This table collects calculated volume per atom and band gap for 6 crystals of space group I-42m, obtained with PBEsol in SIESTA. Mean atomic masses are taken from the formulas, while all other values are calculated. Whether each of these crystals can be made is not shown by calculations of this kind. Some of them exist only on paper.

```
crystal,volume per atom (Å³),band gap (eV),mean atomic mass (u)
Al4CN2O,10.95,1.81,20.5
Ga4CN2O,11.93,1.58,41.9
In4CN2O,16.22,0.00,64.4
Ga2CdGeAs4,24.16,0.00,78.0
CoCu2SiS4,16.98,0.00,42.8
Zr2HfTiO8,10.88,3.38,44.7
```

In this table, the band gap tends to fall as the volume per atom rises. The 3 crystals that contain carbon have a mean volume per atom of 13.03 Å³, the others a mean of 17.34 Å³. The largest volume per atom in the table belongs to Ga2CdGeAs4 (24.16 Å³), the smallest to Zr2HfTiO8 (10.88 Å³).